# Computed ionisation energy, band gap and electron affinity of single layers

The table lists ionisation energy, band gap and electron affinity for 15 single layers, calculated at the PBE level with ABINIT.

| crystal | ionisation energy (eV) | band gap (eV) | electron affinity (eV) |
|---|---|---|---|
| CaCdCl4 | 8.047 | 4.014 | 4.033 |
| BiCl3 | 7.833 | 3.347 | 4.486 |
| BiBr3 | 7.308 | 2.983 | 4.325 |
| CdBr2 | 7.307 | 3.220 | 4.087 |
| GeSn2S6 | 6.691 | 1.248 | 5.443 |
| BiI3 | 6.607 | 2.581 | 4.026 |
| CdI2 | 6.411 | 2.476 | 3.935 |
| Sb2TeSe2 | 5.528 | 0.741 | 4.787 |
| ZrPtSe4 | 5.492 | 0.846 | 4.646 |
| Sb2Se3 | 5.209 | 0.762 | 4.447 |
| BP | 5.125 | 0.899 | 4.226 |
| InBr | 5.038 | 2.412 | 2.626 |
| Sb2Te3 | 4.917 | 0.734 | 4.183 |
| InI | 4.877 | 2.148 | 2.728 |
| PbS | 4.498 | 1.655 | 2.843 |

The band gap of CaCdCl4, 4.014 eV, is the largest band gap listed, while that of Sb2Te3, 0.734 eV, is the smallest band gap. As a rule, though not strictly, band gaps and ionisation energies rise together in this table. InI and Sb2TeSe2 go against this tendency: InI has the larger band gap (2.148 eV against 0.741 eV), yet its ionisation energy is lower (4.877 eV against 5.528 eV). PbS is also an exception: its band gap of 1.655 eV is larger than the 0.762 eV of Sb2Se3, yet its ionisation energy of 4.498 eV is lower than that of Sb2Se3 (5.209 eV). Averaged over the 3 crystals that contain antimony, the band gap is 0.746 eV, compared with 2.319 eV for the rest.